## Table of Young's modulus, volume per atom, transverse speed of sound and elastic constant C13 for crystals that contain aluminium

This table covers 8 crystals that contain aluminium. Their Young's modulus, volume per atom, transverse speed of sound and elastic constant C13 were calculated with PBEsol using Quantum ESPRESSO 7.5.

<table>
<tr><th>crystal</th><th>structure</th><th>Young's modulus (GPa)</th><th>volume per atom (Å³)</th><th>transverse speed of sound (km/s)</th><th>C13 (GPa)</th></tr>
<tr><td>Al2GaBiAs2</td><td>I-4m2</td><td>82.64</td><td>25.57</td><td>2.5</td><td>44</td></tr>
<tr><td>AlAgS2</td><td>P3m1</td><td>94.08</td><td>17.88</td><td>2.8</td><td>59</td></tr>
<tr><td>AlGa2As2N</td><td>I-4m2</td><td>118.37</td><td>18.38</td><td>3.0</td><td>68</td></tr>
<tr><td>TiTaAl2</td><td>P4/mmm</td><td>183.55</td><td>16.07</td><td>3.1</td><td>99</td></tr>
<tr><td>Al3PN2</td><td>I-4m2</td><td>184.41</td><td>13.18</td><td>4.9</td><td>124</td></tr>
<tr><td>BaAl2C2</td><td>P-3m1</td><td>200.04</td><td>15.05</td><td>4.2</td><td>51</td></tr>
<tr><td>ScAl3O6</td><td>R3</td><td>303.99</td><td>9.24</td><td>5.5</td><td>117</td></tr>
<tr><td>AlB3N4</td><td>P-4m2</td><td>594.98</td><td>6.91</td><td>8.5</td><td>174</td></tr>
</table>

Crystals with a higher transverse speed of sound tend to have a smaller volume per atom. Against the trend, AlGa2As2N combines a higher transverse speed of sound than AlAgS2 (3.0 km/s versus 2.8 km/s) with a larger volume per atom (18.38 Å³ versus 17.88 Å³). Of the crystals listed, Al2GaBiAs2 has the largest volume per atom, 25.57 Å³, and AlB3N4 the smallest, 6.91 Å³.